Volume per atom and band gap of crystals that contain phosphorus

Listed here are 8 crystals that contain phosphorus together with their volume per atom and band gap. The calculations used r2SCAN+D3(BJ)-ATM as implemented in the unnamed code.

```
crystal     structure  volume per atom (Å³)  band gap (eV)
AlGa3P2N2        P3m1                  15.4           0.00
Ca3Ag3AsP2      P-62m                  20.1           0.00
Ga5InP6            Cm                  20.9           1.75
TaNb3P4            C2                  15.8           0.00
AlInAsP          Pmm2                  23.9           1.49
Li3PO4           Pnma                   9.6           6.79
Al2InP2N         P3m1                  18.4           0.00
Ga6As5P          P3m1                  22.1           1.08
```

Band gap does not follow volume per atom in any clear way here.

Whether each of these crystals can be made is not settled by such calculations, and some of them exist only on paper.